### Calculated volume per atom, bulk modulus, elastic constant C44 and density of crystals of space group P6/mmm

The table lists the volume per atom, bulk modulus, elastic constant C44 and density of 15 crystals of space group P6/mmm, calculated with SevenNet-0 in SevenNet.

| crystal | volume per atom (Å³) | bulk modulus (GPa) | C44 (GPa) | density (g/cm³) |
|---|---|---|---|---|
| CaLi5 | 23.800 | 18.7 | 10.5 | 0.870 |
| BaGa5 | 23.271 | 39.2 | 1.4 | 5.779 |
| LiGa2 | 16.902 | 41.0 | 7.4 | 4.794 |
| InBi2 | 31.336 | 41.1 | 2.8 | 9.411 |
| CdFe | 18.748 | 48.1 | 16.8 | 7.451 |
| Mn3ZnGe2 | 14.914 | 71.4 | 51.9 | 6.967 |
| RbSrAu10 | 22.591 | 77.1 | 14.8 | 13.125 |
| Mn3CdGe2 | 16.543 | 81.6 | 55.2 | 7.068 |
| ScTi6Sn6 | 20.892 | 85.4 | 35.7 | 6.386 |
| SrScCu10 | 14.989 | 102.7 | 32.0 | 7.090 |
| ThCo2H2 | 11.674 | 130.8 | 18.4 | 10.011 |
| ThNi2H2 | 11.434 | 140.7 | 19.1 | 10.208 |
| CaPt6B2 | 16.833 | 158.6 | 4.7 | 13.506 |
| TaCo6Ge6 | 13.065 | 181.6 | 24.4 | 9.487 |
| CrB2 | 7.668 | 293.6 | 22.1 | 5.314 |

The volume per atom and the bulk modulus tend to run in opposite directions: a larger volume per atom usually comes with a lower bulk modulus. RbSrAu10 and LiGa2 run against this tendency. The volume per atom is 22.591 Å³ for RbSrAu10 and 16.902 Å³ for LiGa2, but the bulk modulus of RbSrAu10, 77.1 GPa, is higher than that of LiGa2, 41.0 GPa.